We use Quantum ESPRESSO to calculate, with PBEsol, the change in volume per atom, maximum gap near the Fermi level and distance to the site's neighbours of 10 point defects in crystals that contain caesium. The table collects the results.

```
crystal,crystal structure,defect,change in volume (%),max. gap near the Fermi level (eV),mean distance to neighbours (Å)
Cs2O,Pnnm,"Cl-doped, cell of 24 atoms",14.205,0.28,3.2578
CsO,Immm,"Cl-doped, cell of 32 atoms",6.745,1.94,3.1032
CsCuO,Cmcm,25% F,1.956,0.70,2.0867
Cs3CuO,P6_3/mmc,"N-doped, cell of 30 atoms",1.260,0.57,2.8607
CsMnF3,cubic perovskite,"Cu-doped, cell of 30 atoms",-0.042,0.87,2.2635
CsCdF3,cubic perovskite,16.7% O,-0.336,2.42,2.1873
CsRbNiF6,F-43m,"K-doped, cell of 36 atoms",-0.738,1.76,3.0473
Cs2Hg3S4,Ibam,25% Ba,-0.949,1.37,3.2352
Cs2Mg2I3Br3,Pm,16.7% Te,-1.405,2.54,2.8723
Cs3BrCl2,P-3m1,"O-doped, cell of 24 atoms",-2.670,2.88,3.2585
```

Of all entries, O-doped Cs3BrCl2 shows the largest maximum gap near the Fermi level (2.88 eV), while Cl-doped Cs2O shows the smallest maximum gap near the Fermi level (0.28 eV). The maximum gap near the Fermi level and the change in volume per atom mostly move in opposite directions in this table. The tendency fails for Cl-doped CsO against Cu-doped CsMnF3: the maximum gap near the Fermi level of Cl-doped CsO is larger (1.94 eV versus 0.87 eV), and still its change in volume per atom is larger (6.745 % versus -0.042 %). Another exception appears when we compare CsCdF3 with 16.7% O with Cs2Hg3S4 with 25% Ba. Although CsCdF3 with 16.7% O shows the larger maximum gap near the Fermi level (2.42 eV against 1.37 eV for Cs2Hg3S4 with 25% Ba), its change in volume per atom is larger, with -0.336 % against -0.949 %. On average, the maximum gap near the Fermi level is 0.87 eV for the 4 crystals that contain oxygen and 1.97 eV for the others.